## Minimum direct gaps for a set of crystals that contain cadmium

Here are the minimum direct gaps I calculated for 10 crystals that contain cadmium, using LDA as implemented in Quantum ESPRESSO. Before these calculations, the structures were relaxed with PBEsol. The column with the mean atomic mass needs no calculation, as it is fixed by the formula.

| crystal | mean atomic mass (u) | minimum direct gap (eV) |
|---|---|---|
| CdZnS2 (R3m) | 60 | 1.117 |
| Mg2CdO3 (I4/mmm) | 35 | 2.470 |
| MgZnCd2Se4 (Amm2) | 79 | 0.814 |
| ZnCdTeSe (P3m1) | 96 | 0.512 |
| Mg4CdS5 (R3m) | 37 | 2.126 |
| CdS (wurtzite) | 72 | 0.906 |
| CaZn2Cd3S6 (P3m1) | 58 | 1.232 |
| CdS2 (Pa-3) | 59 | 1.241 |
| CdSnO3 (C2/m) | 56 | 0.407 |
| Cd4Te3S (Pmm2) | 108 | 0.290 |

The mean atomic mass and the minimum direct gap broadly run against each other here, so that a higher mean atomic mass usually comes with a smaller minimum direct gap. Not every pair fits, though. CdZnS2 has a mean atomic mass of 60 u and CdSnO3 one of 56 u, so CdZnS2 is the one with the higher mean atomic mass, and still its minimum direct gap of 1.117 eV is larger than the 0.407 eV of CdSnO3. The largest minimum direct gap belongs to Mg2CdO3 and the smallest minimum direct gap belongs to Cd4Te3S, with values of 2.470 eV and 0.290 eV. The mean minimum direct gap is 1.803 eV for the 3 crystals that contain magnesium and 0.815 eV for all the others.